**Log entry: electron affinity, mean nearest-neighbour distance, minimum direct gap and ionisation energy of films that contain titanium**

Calculated values, r2SCAN+rVV10 in the unnamed plane-wave code: electron affinity, mean nearest-neighbour distance, minimum direct gap and ionisation energy for 9 films that contain titanium, one row per crystal.

| crystal | crystal structure | film | electron affinity (eV) | mean nearest-neighbour distance (Å) | minimum direct gap (eV) | ionisation energy (eV) |
|---|---|---|---|---|---|---|
| TiO2(110) | rutile | 9.7 Å | 6.0 | 1.88 | 1.76 | 7.72 |
| TiGeO4(100) | Cmmm | 12.8 Å | 6.0 | 1.85 | 1.99 | 7.94 |
| Cs2TiBr3Cl3(11-20) | R3m | 14.8 Å | 4.8 | 2.68 | 1.95 | 6.79 |
| ZrTiO4(100) | Pmma | 3.9 Å | 4.1 | 1.90 | 3.57 | 7.37 |
| TiNiGe(110) | half-Heusler | 11.9 Å | 4.1 | 2.38 | 0.30 | 4.35 |
| KLaTi2O6(100) | I-42m | 10.9 Å | 3.7 | 1.99 | 2.80 | 6.51 |
| HfTiO4(100) | C2/m | 10.3 Å | 3.5 | 1.94 | 2.99 | 6.23 |
| Ti3Pb2O8(110) | C2/m | 10.6 Å | 3.0 | 1.94 | 2.90 | 5.70 |
| KLaTiO4(100) | P4/nmm | 9.5 Å | 1.7 | 2.10 | 3.02 | 4.69 |

As a rough rule, a larger mean nearest-neighbour distance comes with a lower ionisation energy in these crystals. Cs2TiBr3Cl3(11-20) and Ti3Pb2O8(110) do not fit the trend: mean nearest-neighbour distance 2.68 Å against 1.94 Å, yet ionisation energy 6.79 eV against 5.70 eV, so the ionisation energy of Cs2TiBr3Cl3(11-20) is higher. Cs2TiBr3Cl3(11-20) has the largest mean nearest-neighbour distance in the table (2.68 Å), and TiGeO4(100) has the smallest mean nearest-neighbour distance (1.85 Å).